Crystals of space group I4/mcm that contain oxygen: calculated minimum optical phonon frequency and lattice parameter c

We report the minimum optical phonon frequency and lattice parameter c of 11 crystals of space group I4/mcm that contain oxygen, calculated at the PBEsol level with VASP.

\begin{tabular}{lrr}
\hline
crystal & min. optical phonon at Γ (cm⁻¹) & c (Å) \\
\hline
SrPbO3 & -129 & 8.6392 \\
CaPbO3 & -201 & 8.4719 \\
LaLuO3 & -207 & 8.3499 \\
SrZrO3 & -88 & 8.3322 \\
SrSnO3 & -85 & 8.2542 \\
LuYO3 & -286 & 8.1684 \\
LuScO3 & -358 & 7.9936 \\
CaTiO3 & -103 & 7.7633 \\
LaAlO3 & -27 & 7.5931 \\
YAlO3 & -171 & 7.4208 \\
ScAlO3 & -284 & 7.1647 \\
\hline
\end{tabular}

No clear relationship between the minimum optical phonon frequency and the lattice parameter c emerges from this table. The highest minimum optical phonon frequency in the table belongs to LaAlO3 (-27 cm⁻¹), and the lowest to LuScO3 (-358 cm⁻¹). Phonon frequencies reported as negative correspond to imaginary modes, and such modes signify that the structure is unstable in this configuration.